### Results for crystals that contain carbon: mean nearest-neighbour distance, minimum optical phonon frequency and elastic constant C11

Below are mean nearest-neighbour distance, minimum optical phonon frequency and elastic constant C11 for 9 crystals that contain carbon. These are calculated values, obtained with HSE06 in the unnamed plane-wave code.

| crystal | structure | mean nearest-neighbour distance (Å) | min. optical phonon at Γ (cm⁻¹) | C11 (GPa) |
|---|---|---|---|---|
| HfMoSi2C4 | P3m1 | 1.94 | 64.84 | 327.7 |
| HfNb3CN3 | Pm-3m | 2.22 | 135.09 | 627.4 |
| HfTa2SiC4 | P3m1 | 2.01 | 65.14 | 308.4 |
| HfTa3CN3 | Pm-3m | 2.22 | 104.02 | 688.0 |
| HfTi3CN3 | Pm-3m | 2.16 | 206.90 | 583.2 |
| ZrNbC2 | P-3m1 | 2.27 | 101.63 | 560.9 |
| Zr3HfCN3 | Pm-3m | 2.29 | 170.49 | 564.1 |
| Ta2NbSiC4 | P3m1 | 2.00 | 71.01 | 367.9 |
| MgSn3C4N8 | R-3m | 1.53 | −168.33 | 90.9 |

Where the minimum optical phonon frequency is higher, the elastic constant C11 is mostly higher too. An exception: HfTi3CN3 has a higher minimum optical phonon frequency than HfTa3CN3 (206.90 cm⁻¹ against 104.02 cm⁻¹), yet its elastic constant C11 of 583.2 GPa is lower than the 688.0 GPa of HfTa3CN3. Phonon frequencies are listed in the table. Any negative value denotes an imaginary frequency. This indicates that the structure is unstable in its present form.